## Table of outward shift of the neighbours, maximum gap near the Fermi level and maximum shift of a host atom for point defects in crystals that contain silicon

For 12 point defects in crystals that contain silicon, outward shift of the neighbours, maximum gap near the Fermi level and maximum shift of a host atom were calculated with PBE using GPAW 26.7.0 and are tabulated below.

```
crystal	crystal structure	defect	mean outward shift of neighbours (Å)	max. gap near the Fermi level (eV)	max. shift of a host atom (Å)
Zr2SiGeO8	Cmm2	O vacancy (site 4 of 4), cell of 23 atoms	-0.08	2.53	0.73
SiGe3O8	P2/m	Si-on-Ge antisite (site 1 of 2), cell of 48 atoms	-0.08	1.80	0.09
SiGe3	R-3m	Ge-on-Si antisite, cell of 32 atoms	0.04	0.20	0.04
SiGe2	Imm2	Si-on-Ge antisite (next to 4 Ge), cell of 30 atoms	-0.04	0.52	0.05
TiSiC2	P3m1	C-on-Si antisite (site 2 of 2), cell of 32 atoms	-0.21	0.84	0.21
Si5Ge3	R3m	Si-on-Ge antisite (site 3 of 3), cell of 32 atoms	-0.04	0.57	0.04
SiGe	Pm	Si-on-Ge antisite (site 8 of 8), cell of 32 atoms	-0.04	0.39	0.05
Si3Ge3N8	Imm2	Si vacancy (6-fold site), cell of 27 atoms	0.39	1.72	0.67
Si4SnC5	Imm2	C vacancy (next to 3 Si), cell of 29 atoms	0.00	0.21	0.33
SiC	P6_3mc	Si vacancy (site 2 of 2), cell of 31 atoms	0.26	0.82	0.32
Li4SiGeS6	Cm	S vacancy (site 3 of 4), cell of 35 atoms	-0.06	1.89	0.63
SiGe4SnN8	C2/m	Si-on-Ge antisite (4-fold site), cell of 28 atoms	-0.08	1.24	0.09
```

On the whole, the maximum shift of a host atom is larger where the maximum gap near the Fermi level is larger. The Si-on-Ge antisite in SiGe3O8 is an exception: its maximum gap near the Fermi level is larger than that of the C vacancy in Si4SnC5 (1.80 eV against 0.21 eV), yet its maximum shift of a host atom is smaller (0.09 Å against 0.33 Å). The Si-on-Ge antisite in Si5Ge3 and the Si-on-Ge antisite in SiGe also depart from the tendency: the maximum gap near the Fermi level of the Si-on-Ge antisite in Si5Ge3 is larger (0.57 eV against 0.39 eV), but its maximum shift of a host atom is smaller (0.04 Å against 0.05 Å).